## The net spin moments per atom of crystals of two elements

I used SIESTA with LDA to calculate the net spin moments per atom for 13 crystals of two elements. The table gives the values I obtained. The atomic positions and cell shapes come from a relaxation that I had done before with r2SCAN. The column with the mean atomic mass only depends on the formula, so it is not a calculated result.

```
crystal,structure,net moment per atom (μB),mean atomic mass (u)
VO2,I4/mmm,0.24,27.65
VO2,P4_2/mnm,0.32,27.65
TiF2,fluorite,0.67,28.62
V2O3,R-3c,0.47,29.98
TiCl2,fluorite,0.67,39.59
Fe3C,Pnma,1.41,44.89
Mn3Si,Fm-3m,0.34,48.22
Ti2Cu3,I4/mmm,0.00,57.27
FeNi3,Cu3Au type,1.17,57.98
YNi3,R-3m,0.04,66.25
TiBr2,fluorite,0.67,69.22
CrRh3,Cu3Au type,0.29,90.18
VAg3,P4/mmm,0.00,93.64
```

I found that Ti2Cu3 and FeNi3 are very close in mean atomic mass, with 57.27 u and 57.98 u, while the net spin moment per atom is 0.00 μB for the first and 1.17 μB for the second. As far as this table shows, the net spin moment per atom does not follow the mean atomic mass in any obvious way.